Films that contain oxygen: calculated ionisation energy, band gap and electron affinity

This table collects the calculated ionisation energy, band gap and electron affinity of 12 films that contain oxygen. The unnamed code serves for all calculations, which use HISS+SOC. We relax all crystal structures with HSE06 before these calculations.

| crystal | crystal structure | film | ionisation energy (eV) | band gap (eV) | electron affinity (eV) |
|---|---|---|---|---|---|
| Ba4P2O(110) | Cmce | 16.2 Å | 2.885 | 1.62 | 1.3 |
| Ca2PtO4(100) | Pbam | 11.4 Å | 5.746 | 2.16 | 3.6 |
| CdSnO3(11-20) | R3c | 5.5 Å | 7.638 | 3.23 | 4.4 |
| InBiO3(11-20) | R3c | 11.7 Å | 7.251 | 3.98 | 3.3 |
| Bi2SeO6(110) | Ccce | 8.0 Å | 8.064 | 4.22 | 3.8 |
| Ba3Lu2O6(101) | I4/mmm | 12.6 Å | 5.421 | 4.44 | 1.0 |
| BiVO4(100) | I4_1/amd | 7.3 Å | 8.698 | 4.65 | 4.0 |
| CaSnO3(10-11) | R-3 | 9.1 Å | 6.660 | 4.66 | 2.0 |
| NbGaO4(001) | P2/c | 7.4 Å | 8.467 | 5.05 | 3.4 |
| TaGaO4(010) | P2/c | 16.7 Å | 9.457 | 5.84 | 3.6 |
| ScZrTaO6(100) | P4_2nm | 4.8 Å | 9.518 | 6.32 | 3.2 |
| HfO2(101) | P4_2/nmc | 8.8 Å | 8.385 | 6.78 | 1.6 |

The ionisation energy and the band gap follow a common trend: where the ionisation energy is higher, the band gap is usually larger too. The trend does not hold for CdSnO3(11-20) and Ba3Lu2O6(101). Although the ionisation energy of CdSnO3(11-20) is higher (7.638 eV against 5.421 eV), its band gap is smaller (3.23 eV against 4.44 eV).

Bi2SeO6(110) and CaSnO3(10-11) form another exception. Bi2SeO6(110) has the higher ionisation energy (8.064 eV versus 6.660 eV), yet its band gap is smaller (4.22 eV versus 4.66 eV). ScZrTaO6(100) has the highest ionisation energy in the table (9.518 eV), and Ba4P2O(110) has the lowest ionisation energy (2.885 eV).